Crystals of space group Fddd that contain boron: volume per atom, lattice parameter b, net spin moment per atom and formation energy

This page collects the calculated volume per atom, lattice parameter b, net spin moment per atom and formation energy of 8 crystals of space group Fddd that contain boron, obtained with PBE+U in VASP 6.6.1.

| crystal | volume per atom (Å³) | b (Å) | net moment per atom (μB) | formation energy (eV/atom) |
|---|---|---|---|---|
| GdIr2B2 | 14.9 | 9.343 | 1.5 | −0.72 |
| EuIr2B2 | 15.4 | 9.416 | 1.4 | −0.64 |
| GdRu2B2 | 14.6 | 9.006 | 1.4 | −0.51 |
| GdOs2B2 | 14.9 | 9.012 | 1.4 | −0.43 |
| Eu2MgSi2B | 22.1 | 14.002 | 2.4 | −0.23 |
| GdRe2B2 | 15.2 | 9.133 | 1.4 | −0.21 |
| EuOs2B2 | 15.4 | 9.274 | 1.3 | −0.21 |
| EuAu2B2 | 17.0 | 10.341 | 1.4 | 0.09 |

Eu2MgSi2B tops the table in volume per atom with 22.1 Å³, while GdRu2B2 is at the bottom with 14.6 Å³. In most cases, a crystal with a larger volume per atom also has a larger lattice parameter b. GdRe2B2 and GdIr2B2 are an exception. With 15.2 Å³ against 14.9 Å³, GdRe2B2 has the larger volume per atom, yet its lattice parameter b of 9.133 Å is smaller than the 9.343 Å of GdIr2B2. Averaged over the 4 crystals that contain gadolinium, the volume per atom is 14.9 Å³. For the others it is 17.5 Å³.